**Density, lattice parameter c and volume per atom across crystals of space group I4_1/a**

For 11 crystals of space group I4_1/a, the density, lattice parameter c and volume per atom were calculated with CHGNet 0.3.0. The calculations were run in the chgnet package, and the results are collected in the table below. Unlike the other columns, the mean atomic mass comes from the formula alone.

```
crystal,density (g/cm³),c (Å),volume per atom (Å³),mean atomic mass (u)
Li4HN,1.216,9.85,9.731,7.1
HfSiO4,7.573,10.55,9.889,45.1
SnSiO4,5.756,10.78,10.134,35.1
HfGeO4,8.248,10.62,10.573,52.5
GeSnO4,6.515,10.85,10.847,42.6
ZrGeO4,5.793,10.72,10.885,38.0
HfNbO4,8.283,10.43,11.207,55.9
LuVO4,6.901,11.13,11.627,48.3
LuBiO4,9.486,11.12,13.069,74.7
CaMoO4,4.070,11.56,13.602,33.3
LaNbO4,5.646,11.71,14.501,49.3
```

The lattice parameter c ranges from 9.85 Å for Li4HN to 11.71 Å for LaNbO4. In general, the lattice parameter c rises with the volume per atom, though not in every case. The tendency does not hold for HfNbO4 and SnSiO4: HfNbO4 has the larger volume per atom, 11.207 Å³ against 10.134 Å³, but a smaller lattice parameter c, 10.43 Å against 10.78 Å.